Computed Poisson's ratio, elastic constant C11 and bulk modulus in crystals of space group R3m

Here you find 11 crystals of space group R3m with their Poisson's ratio, elastic constant C11 and bulk modulus, all calculated with PBE using VASP 6.6.1.

| crystal | Poisson's ratio | C11 (GPa) | bulk modulus (GPa) |
|---|---|---|---|
| MgGeN2 | 0.273 | 244 | 128.88 |
| Si9Sn | 0.240 | 147 | 79.16 |
| AlInP2 | 0.270 | 127 | 69.90 |
| Zn4CdTeS4 | 0.310 | 92 | 57.93 |
| MgHgS2 | 0.352 | 83 | 52.74 |
| GaInSbAs | 0.262 | 87 | 46.42 |
| MgCdSe2 | 0.346 | 71 | 45.08 |
| Cd2TeS | 0.348 | 65 | 41.95 |
| Mg2TeS | 0.334 | 67 | 41.72 |
| GeS | 0.216 | 102 | 37.54 |
| Mg2Cd2Te3Se | 0.340 | 58 | 36.69 |

The highest Poisson's ratio in the table belongs to MgHgS2 (0.352), the lowest to GeS (0.216). In most cases, the crystals whose Poisson's ratio is higher are those whose elastic constant C11 is lower. There are exceptions, such as MgGeN2 and GeS: MgGeN2 has the higher Poisson's ratio (0.273 against 0.216), yet its elastic constant C11 is higher (244 GPa against 102 GPa). I also find an exception in MgHgS2 and Mg2Cd2Te3Se. With a higher Poisson's ratio than Mg2Cd2Te3Se (0.352 versus 0.340), MgHgS2 still has a higher elastic constant C11, 83 GPa versus 58 GPa.